UPET calculations with PET-OMAD-S give the mean nearest-neighbour distance and formation energy of the 18 crystals of space group R-3m listed here. The mean atomic mass is not a calculated result but follows from the formula.

| crystal | mean atomic mass (u) | mean nearest-neighbour distance (Å) | formation energy (eV/atom) |
|---|---|---|---|
| W3Mo | 161.9 | 2.727 | -0.002 |
| Sr2InCdHg4 | 150.6 | 3.172 | -0.447 |
| IrRu | 146.6 | 2.685 | 0.013 |
| TaAgAs2 | 109.7 | 2.688 | -0.045 |
| In6As | 109.1 | 2.674 | 0.146 |
| NbAg | 100.4 | 2.799 | 0.245 |
| TaAgP2 | 87.7 | 2.583 | -0.179 |
| TaAgN2 | 79.2 | 2.210 | -0.407 |
| TaNbCN | 75.0 | 2.181 | -0.973 |
| TaNb4P5 | 70.7 | 2.475 | -0.662 |
| BaSi2 | 64.5 | 2.759 | -0.286 |
| GaInP2 | 61.6 | 2.593 | -0.036 |
| K4CdAs2 | 59.8 | 2.977 | -0.394 |
| K4PBr | 44.5 | 3.194 | -0.722 |
| Mg2HfB6 | 32.4 | 2.010 | -0.397 |
| Ca2N | 31.4 | 2.398 | -0.842 |
| Ti5CN4 | 30.7 | 2.102 | -1.780 |
| Sc3Al2N5 | 25.9 | 2.142 | -1.747 |

The formation energy ranges from -1.780 eV/atom for Ti5CN4 to 0.245 eV/atom for NbAg. Crystals with a higher formation energy mostly have a higher mean atomic mass as well.

One departure: GaInP2 exceeds Sr2InCdHg4 in formation energy (-0.036 eV/atom against -0.447 eV/atom), while its mean atomic mass of 61.6 u is lower than the 150.6 u of Sr2InCdHg4. Along TaAgN2 -0.407 eV/atom, TaAgP2 -0.179 eV/atom, TaAgAs2 -0.045 eV/atom, each step down the group increases the formation energy. Averaged over the 5 crystals that contain nitrogen, the formation energy is -1.150 eV/atom. The remaining crystals average -0.213 eV/atom.